The effective hole mass and band gap reported here for 9 crystals of four elements are calculated values. I obtained them with RPBE, as implemented in GPAW, and list them in the table. Before these calculations, I had relaxed all structures with PBEsol. Unlike the other columns, the mean atomic mass is not a result of the calculations but is fixed by the formula.

| crystal | structure | hole mass (mₑ) | band gap (eV) | mean atomic mass (u) |
|---|---|---|---|---|
| AlGa2P2N | Imm2 | 0.25 | 0.5 | 40 |
| LiIn3As2Se2 | P-4m2 | 0.17 | 0.5 | 82 |
| ScGa3In2N6 | Pm | 0.59 | 0.6 | 47 |
| Al3InSb2As2 | Pm | 0.19 | 0.7 | 74 |
| Au6SbAsS6 | R3 | 0.70 | 1.3 | 112 |
| AlInAsN3 | P2_1 | 1.68 | 1.3 | 43 |
| Cs2Pt3Se2S2 | Fmm2 | 1.08 | 1.5 | 119 |
| LiInH2F2 | R3m | 0.86 | 2.3 | 27 |
| LuNbSi2O8 | I-4m2 | 3.57 | 2.9 | 38 |

At 3.57 mₑ, the effective hole mass of LuNbSi2O8 is the largest in the table. The smallest effective hole mass, 0.17 mₑ, belongs to LiIn3As2Se2. As a rule, though not without exception, a crystal with a larger band gap also has a larger effective hole mass here. An exception is LiInH2F2: its band gap of 2.3 eV is larger than that of AlInAsN3 (1.3 eV), but its effective hole mass is smaller, 0.86 mₑ compared with 1.68 mₑ.